You'll find 11 crystals of space group Cmcm listed below together with their heat capacity at 300 K, Poisson's ratio and volume per atom, each calculated with PET-OMAD-S using UPET.

```
crystal  isobaric heat capacity at 300 K (J/(K·mol of atoms))  Poisson's ratio  volume per atom (Å³)
Al2Cu                                                   24.07            0.346                  14.1
HfPt                                                    24.63            0.345                  18.3
InCl                                                    26.37            0.337                  27.7
SrPd                                                    24.85            0.294                  26.2
VInO4                                                   18.65            0.282                  13.6
ScVO4                                                   18.45            0.267                  12.9
K2AgP                                                   24.83            0.262                  27.3
SrSn                                                    25.08            0.249                  33.5
AlWB                                                    19.62            0.225                  11.5
ScSi                                                    22.06            0.223                  17.6
MgSO4                                                   16.31            0.202                  11.1
```

On the whole, crystals with a larger volume per atom also have a higher heat capacity at 300 K, though not without exceptions. The trend breaks down for VInO4 and AlWB. Although VInO4 has the larger volume per atom of the two (13.6 Å³ and 11.5 Å³), its heat capacity at 300 K is lower than that of AlWB (18.65 J/(K·mol of atoms) and 19.62 J/(K·mol of atoms)). The heat capacity at 300 K ranges from 16.31 J/(K·mol of atoms) for MgSO4 up to 26.37 J/(K·mol of atoms) for InCl.